Band gaps of crystals of space group P-3m1 that contain carbon: Calculated Values

This table covers 6 crystals of space group P-3m1 that contain carbon. Their band gaps come from PBEsol calculations run in Quantum ESPRESSO. Structures come from a prior relaxation with PBE. The mean atomic mass is not a calculated result but follows from the formula.

| crystal | band gap (eV) | mean atomic mass (u) |
|---|---|---|
| Rb2PtC2 | 1.1 | 78.01 |
| Na2PtC2 | 0.3 | 53.02 |
| Li2PtC2 | 0.0 | 46.60 |
| TiTaAlC | 0.0 | 66.95 |
| K2PtC2 | 0.9 | 59.46 |
| Cs2PtC2 | 1.2 | 96.98 |

The band gap increases step by step along Li2PtC2 0.0 eV, Na2PtC2 0.3 eV, K2PtC2 0.9 eV, Rb2PtC2 1.1 eV, Cs2PtC2 1.2 eV, where only one element changes down a group. The band gap and the mean atomic mass mostly rise together across the table. The tendency fails for Na2PtC2 and TiTaAlC. Although Na2PtC2 has the larger band gap, 0.3 eV against 0.0 eV, its mean atomic mass of 53.02 u is lower than the 66.95 u of TiTaAlC.